## Crystals of three elements: birefringence and refractive index

The table lists birefringence and refractive index for 9 crystals of three elements. All values were obtained from PBEsol+D3(BJ) calculations in VASP 6.6.1. Geometry relaxation had been carried out with r2SCAN before these calculations.

| crystal | structure | birefringence, extraordinary less ordinary index | long-wavelength refractive index |
|---|---|---|---|
| SrBi2O6 | P-31m | −0.316 | 2.07 |
| MgAl2O4 | spinel | 0.000 | 1.75 |
| SrCa2As2 | P-3m1 | 0.104 | 2.73 |
| AlCuO2 | P6_3/mmc | −0.347 | 2.38 |
| Ca2SiO4 | I4/mmm | 0.006 | 1.95 |
| SrSiO3 | cubic perovskite | 0.000 | 1.99 |
| KBrO3 | R3m | −0.137 | 1.71 |
| Al3GaO6 | R-3 | −0.079 | 1.83 |
| Al3InO6 | R-3 | −0.105 | 1.87 |

In this set, birefringence and refractive index appear unrelated. We find the lowest birefringence for AlCuO2, -0.347, and the highest for SrCa2As2, 0.104.